This table holds calculated transverse speed of sound, mean nearest-neighbour distance and Poisson's ratio for 14 crystals that contain magnesium. The method is rigid-ion Morse, and the program is LAMMPS 22 Jul 2025. Unlike the other columns, mean atomic mass is taken from the formula rather than calculated.

| crystal | transverse speed of sound (km/s) | mean atomic mass (u) | mean nearest-neighbour distance (Å) | Poisson's ratio |
|---|---|---|---|---|
| MgNi3O4 (Pm-3m) | 4.3 | 33 | 2.10 | 0.25 |
| Mg4Zn3O7 (Imm2) | 4.5 | 29 | 2.09 | 0.25 |
| BaMg3O4 (Pm-3m) | 3.6 | 34 | 2.37 | 0.25 |
| MgZnGe2O6 (Pmc2_1) | 4.6 | 33 | 1.92 | 0.26 |
| Mg2SnO4 (Pbam) | 3.9 | 33 | 2.02 | 0.28 |
| Mg5ZnSi2O10 (C2/m) | 4.5 | 22 | 1.79 | 0.29 |
| MgZnSiGeO6 (R3) | 4.2 | 29 | 1.82 | 0.30 |
| Mg2SnO4 (Imma) | 3.7 | 33 | 2.03 | 0.31 |
| MgSc2ZnAl2O8 (Imm2) | 4.5 | 26 | 1.96 | 0.31 |
| Mg2ZrO4 (Imma) | 3.9 | 29 | 2.06 | 0.32 |
| Mg4ZnNi3O8 (P-6m2) | 3.2 | 29 | 2.01 | 0.36 |
| MgZnSiO4 (I2_12_12_1) | 3.2 | 26 | 1.71 | 0.37 |
| MgCo2O3 (P3m1) | 2.7 | 32 | 1.98 | 0.38 |
| Mg3CoO4 (Pm) | 3.0 | 24 | 1.98 | 0.38 |

The highest transverse speed of sound belongs to MgZnGe2O6 (4.6 km/s), the lowest to MgCo2O3 (2.7 km/s). Crystals with a higher transverse speed of sound mostly have a lower Poisson's ratio. Against this tendency, the transverse speed of sound of MgSc2ZnAl2O8 exceeds that of BaMg3O4 (4.5 km/s against 3.6 km/s), while its Poisson's ratio is higher: 0.31 against 0.25.